We consider 12 crystals that contain tantalum. Their shear modulus and elastic constant C44 were calculated at the r2SCAN level with VASP and are listed in the table. Only the mean atomic mass is not a computed quantity here, as it is determined by the formula.

```
crystal                shear modulus (GPa)  C44 (GPa)  mean atomic mass (u)
TaPbAsO6 (P312)                         50         44                  62.1
KTaO2 (P6_3/mmc)                       104         77                  63.0
TiTaSi2 (P4/mmm)                        56         27                  71.2
Ta4C3N (Pm-3m)                         218        164                  96.7
TaW2N3 (R32)                           202        164                  98.4
TaFeSb (half-Heusler)                   98         83                 119.5
Ta2C (CdI2 type)                       150        137                 124.6
TaAs (I4_1md)                          102         97                 127.9
TaW (CsCl type)                         66         56                 182.4
Ta3Au (Pm-3n)                           79         49                 185.0
TaPt (P4/mmm)                          125        160                 188.0
TaIr3 (Cu3Au type)                     224        271                 189.4
```

As a rule, though not without exceptions, the crystals with the higher shear moduli also show the higher elastic constants C44. An example that departs from the trend is KTaO2. Its shear modulus of 104 GPa lies above the 98 GPa of TaFeSb, yet its elastic constant C44 is lower: 77 GPa against 83 GPa. Among these crystals, TaIr3 has the highest elastic constant C44, 271 GPa, and TiTaSi2 the lowest, 27 GPa.